### Table of minimum optical phonon frequency, density of states at the Fermi level and maximum zone-centre phonon frequency without LO shift for crystals of four elements

The minimum optical phonon frequency, density of states at the Fermi level and maximum zone-centre phonon frequency without LO shift reported here for 8 crystals of four elements are calculated values. I obtained them with r2SCAN, as implemented in the unnamed code, and list them in the table. The mean atomic mass column requires no calculation, as it is determined by the formula of each crystal.

| crystal | structure | min. optical phonon at Γ (cm⁻¹) | mean atomic mass (u) | DOS at the Fermi level (states/eV per atom) | max. phonon at Γ, no LO shift (cm⁻¹) |
|---|---|---|---|---|---|
| AlGaAsN | P3m1 | 91.1 | 46.41 | 0.116 | 676.1 |
| Ba2HfNbO6 | P4/mmm | 90.6 | 64.21 | 0.259 | 675.7 |
| MgHfTlAg | F-43m | 88.8 | 128.76 | 0.334 | 206.3 |
| MgZrTlAg | F-43m | 86.5 | 106.94 | 0.402 | 205.0 |
| MgTiTlAg | F-43m | 85.8 | 96.11 | 0.653 | 222.3 |
| MgScTlAg | F-43m | 78.5 | 95.38 | 0.360 | 211.8 |
| InBSbAs | R3m | 25.8 | 80.58 | 0.301 | 699.1 |
| BaCaNb2O6 | P4/mmm | −73.1 | 45.92 | 0.263 | 672.3 |

The mean atomic mass and the density of states at the Fermi level broadly go together in this table. A higher mean atomic mass usually comes with a higher density of states at the Fermi level. This does not hold for MgHfTlAg and MgTiTlAg. Although MgHfTlAg has the higher mean atomic mass (128.76 u against 96.11 u), its density of states at the Fermi level (0.334 states/eV per atom) is lower than that of MgTiTlAg (0.653 states/eV per atom). In the phonon table, I list imaginary frequencies as negative numbers. Any negative entry therefore indicates that the structure is not stable in this form.